We calculated the formation energy and mean nearest-neighbour distance of 12 crystals of three elements with PBE in CP2K 2026.2, and the table collects the results. The mean atomic mass was obtained from the chemical formula rather than from the calculations.

| crystal | structure | mean atomic mass (u) | formation energy (eV/atom) | mean nearest-neighbour distance (Å) |
|---|---|---|---|---|
| Hg2TeSe | R3m | 152 | -0.1842 | 2.763 |
| In5BiSb4 | R3m | 127 | -0.0819 | 2.889 |
| CoWSi | Pnma | 90 | -0.3302 | 2.353 |
| RbTaO3 | Amm2 | 63 | -2.6314 | 2.099 |
| Si2GeSn | P3m1 | 62 | 0.1635 | 2.456 |
| ZrTi9Ge6 | Amm2 | 60 | -0.7088 | 2.610 |
| HfNbO4 | C2/m | 56 | -2.9739 | 1.972 |
| ZrTiO4 | R-3m | 34 | -3.0376 | 2.114 |
| ZrSiO4 | P-3m1 | 31 | -2.7889 | 1.758 |
| CaSeO4 | I4_1/a | 31 | -1.4868 | 1.824 |
| ZnSO4 | F-43m | 27 | -1.2362 | 1.561 |
| TiAl3O6 | R3 | 22 | -2.8695 | 1.895 |

Among these crystals, ZnSO4 has the smallest mean nearest-neighbour distance, 1.561 Å, while that of In5BiSb4 is largest, 2.889 Å. A higher mean atomic mass tends to go with a larger mean nearest-neighbour distance in this table. For CoWSi and ZrTi9Ge6, the mean atomic mass is 90 u and 60 u, and the mean nearest-neighbour distance is 2.353 Å and 2.610 Å. Here the crystal with the higher mean atomic mass has the smaller mean nearest-neighbour distance, against the tendency.